Calculated lattice parameter c and maximum zone-centre phonon frequency without LO shift of crystals of space group R3c that contain oxygen

For 10 crystals of space group R3c that contain oxygen, the lattice parameter c and maximum zone-centre phonon frequency without LO shift given in the table were obtained from PBEsol calculations performed with the unnamed plane-wave code.

```json
[
  {"crystal": "LaYO3", "c (Å)": 14.9763, "max. phonon at Γ, no LO shift (cm⁻¹)": 588.9},
  {"crystal": "ScInO3", "c (Å)": 14.4166, "max. phonon at Γ, no LO shift (cm⁻¹)": 624.2},
  {"crystal": "YScO3", "c (Å)": 14.2698, "max. phonon at Γ, no LO shift (cm⁻¹)": 639.9},
  {"crystal": "ScGaO3", "c (Å)": 13.7400, "max. phonon at Γ, no LO shift (cm⁻¹)": 643.9},
  {"crystal": "ScCrO3", "c (Å)": 13.5955, "max. phonon at Γ, no LO shift (cm⁻¹)": 656.8},
  {"crystal": "AlInO3", "c (Å)": 13.3406, "max. phonon at Γ, no LO shift (cm⁻¹)": 674.9},
  {"crystal": "ScAlO3", "c (Å)": 13.1525, "max. phonon at Γ, no LO shift (cm⁻¹)": 697.3},
  {"crystal": "ZnGeO3", "c (Å)": 13.0900, "max. phonon at Γ, no LO shift (cm⁻¹)": 713.9},
  {"crystal": "SrZrO3", "c (Å)": 14.1201, "max. phonon at Γ, no LO shift (cm⁻¹)": 789.6},
  {"crystal": "Ag3PO4", "c (Å)": 10.6201, "max. phonon at Γ, no LO shift (cm⁻¹)": 985.6}
]
```

The lattice parameter c tends to decrease as the maximum zone-centre phonon frequency without LO shift increases, so that crystals whose maximum zone-centre phonon frequency without LO shift is higher mostly show a smaller lattice parameter c. For SrZrO3 and AlInO3 the tendency does not hold. With 789.6 cm⁻¹, the maximum zone-centre phonon frequency without LO shift of SrZrO3 is higher than the 674.9 cm⁻¹ of AlInO3, yet its lattice parameter c, 14.1201 Å, is larger than 13.3406 Å. Replacing one element by its heavier group neighbour lowers the maximum zone-centre phonon frequency without LO shift at each step of the series ScAlO3 697.3 cm⁻¹, ScGaO3 643.9 cm⁻¹, ScInO3 624.2 cm⁻¹. The maximum zone-centre phonon frequency without LO shift ranges from 588.9 cm⁻¹ for LaYO3 to 985.6 cm⁻¹ for Ag3PO4. The 5 crystals that contain scandium have a mean maximum zone-centre phonon frequency without LO shift of 652.4 cm⁻¹, while the remaining ones average 750.6 cm⁻¹.